The table lists energy above the bulk and minimum direct gap for 11 single layers. I calculated every value with LDA, running GPAW 26.7.0.

```
crystal    energy above the bulk (J/m²)  minimum direct gap (eV)
MoPBr                              0.74                      0.3
TiPI                               0.34                      0.8
SiPbSbAs                           0.11                      1.0
WTeS                               0.28                      1.7
WSe2                               0.20                      1.8
SiC                                0.29                      2.6
HC                                 0.15                      3.4
MgSi2GeO6                          0.24                      3.9
BN                                 0.16                      4.6
Mg3ICl5                            0.08                      4.9
HfO2                               0.11                      5.1
```

On the whole, the energy above the bulk falls as the minimum direct gap rises in this table. MgSi2GeO6 and SiPbSbAs go the other way. The minimum direct gap is 3.9 eV for MgSi2GeO6 and 1.0 eV for SiPbSbAs, so larger for MgSi2GeO6, but the energy above the bulk of MgSi2GeO6 is higher, 0.24 J/m² against 0.11 J/m². Looking at minimum direct gap, HfO2 comes out highest at 5.1 eV and MoPBr lowest at 0.3 eV.